Density of states near the Fermi level and Fermi velocity of crystals that contain indium

The table below lists density of states near the Fermi level and Fermi velocity for 8 crystals that contain indium. All values are calculated, using WC in FLEUR. Before these runs, the structures were relaxed with a different method, PBE.

| crystal | DOS within 0.2 eV of the Fermi level (states/eV per atom) | mean Fermi velocity (×10⁵ m/s) |
|---|---|---|
| Sr2NdIn (Heusler) | 5.0 | 0.5 |
| InSb (Pmmn) | 0.6 | 8.1 |
| InNi2Sn (Heusler) | 0.3 | 7.6 |
| In2NiSn (P3m1) | 0.5 | 6.9 |
| InPt3 (Cu3Au type) | 0.8 | 3.8 |
| In2F (CdI2 type) | 0.3 | 9.7 |
| InTlSeS (P4/mmm) | 0.5 | 7.3 |
| Zr2HfIn (Heusler) | 1.4 | 2.3 |

Crystals with a higher Fermi velocity mostly have a lower density of states near the Fermi level. It's a tendency, not a rule. It doesn't hold for every pair. InSb has a Fermi velocity of 8.1 ×10⁵ m/s and In2NiSn one of 6.9 ×10⁵ m/s. Still, the density of states near the Fermi level of InSb (0.6 states/eV per atom) is higher than that of In2NiSn (0.5 states/eV per atom).